Maximum atomic spin moments for crystals of space group C2/c that contain oxygen

For 12 crystals of space group C2/c that contain oxygen I ran r2SCAN calculations in VASP. The table gives the resulting maximum atomic spin moments. I relaxed all crystal structures with PBE+U before these calculations. The mean atomic mass column comes straight from the formula.

```
crystal	mean atomic mass (u)	max. spin moment of an atom (μB)
Rb3CrSi2O7	36.7	2.9
CrTeO4F	37.5	2.8
MgCoGe2O6	32.4	2.7
VAgSi2O6	31.1	1.9
Sr3MnAlO6	40.1	3.6
MnNi2Ag6O6	61.0	4.4
VPO4F	23.6	1.0
SrNiSi2O6	29.8	1.7
Na5VO5	22.4	0.0
SrCrSiO5	31.0	2.2
LiTiNiO4	25.4	0.9
NiAgSi2O6	31.9	1.7
```

A larger maximum atomic spin moment tends to go with a higher mean atomic mass, though not in every case. One exception: SrCrSiO5 has a larger maximum atomic spin moment than NiAgSi2O6, 2.2 μB against 1.7 μB, but its mean atomic mass is lower, 31.0 u against 31.9 u.